Here are 6 crystals of three elements with their effective hole mass, band gap and effective electron mass. None of these numbers were measured. They come from LDA+SOC calculations run in GPAW. The atom positions and cell shapes come from an earlier relaxation with PBE+D3(BJ).

```
crystal         hole mass (mₑ)  band gap (eV)  electron mass (mₑ)
HfSnS4 (P-3m1)           0.715           0.71                0.42
WMoS4 (P-6m2)            0.671           0.68                0.52
LaScTe3 (P3m1)           0.747           0.65                1.77
ZnSnS2 (Cm)              0.324           0.92                0.25
GaInS2 (P-6m2)           0.279           0.77                0.14
Al2TeSe (R3m)            0.291           0.63                0.34
```

- There is a clear trend. A larger effective hole mass tends to come with a larger effective electron mass. A few crystals may break it.
- Not every crystal fits. HfSnS4 has a larger effective hole mass than WMoS4, 0.715 mₑ against 0.671 mₑ. Yet its effective electron mass is smaller, 0.42 mₑ against 0.52 mₑ.
- At the top for effective electron mass stands LaScTe3, with 1.77 mₑ. At the bottom stands GaInS2, with 0.14 mₑ.